### Computed work function, maximum atomic spin moment and density of states near the Fermi level: films that contain cobalt

Below are work function, maximum atomic spin moment and density of states near the Fermi level of 11 films that contain cobalt, all computed with LDA using SIESTA. These calculations use structures relaxed with PBEsol.

| crystal | crystal structure | film | work function (eV) | max. spin moment of an atom (μB) | DOS within 0.2 eV of the Fermi level (states/eV per atom) |
|---|---|---|---|---|---|
| Fe2Co(100) | Fmmm | 7.0 Å | 3.8 | 2.99 | 1.111 |
| MnCoAs(100) | Pmm2 | 8.8 Å | 4.2 | 3.53 | 1.013 |
| FeCoNi(100) | I4mm | 3.7 Å | 4.2 | 2.96 | 1.319 |
| FeCoNi2(110) | P4mm | 6.9 Å | 4.6 | 2.91 | 1.260 |
| CoRuSi2(001) | P2_1 | 13.7 Å | 4.7 | 0.32 | 0.594 |
| Co2Ni2Cu(10-11) | R-3m | 8.5 Å | 4.8 | 1.78 | 1.245 |
| FeCo(001) | Imma | 7.9 Å | 4.9 | 2.85 | 0.861 |
| Fe3Co(100) | Pmma | 5.9 Å | 4.9 | 2.77 | 0.946 |
| AlCo2Cu2(110) | Imm2 | 4.1 Å | 4.9 | 1.52 | 0.849 |
| Co5Ni(001) | P2/m | 18.0 Å | 5.2 | 1.65 | 1.165 |
| CoRh2Ru(001) | – | 8 Å, Ru at the surface | 5.3 | 1.07 | 1.564 |

A larger work function mostly goes with a smaller maximum atomic spin moment. This does not hold for FeCo(001) and CoRuSi2(001). Although FeCo(001) has the larger work function (4.9 eV against 4.7 eV), its maximum atomic spin moment of 2.85 μB is larger than the 0.32 μB of CoRuSi2(001). The work function spans from 3.8 eV for Fe2Co(100) to 5.3 eV for CoRh2Ru(001).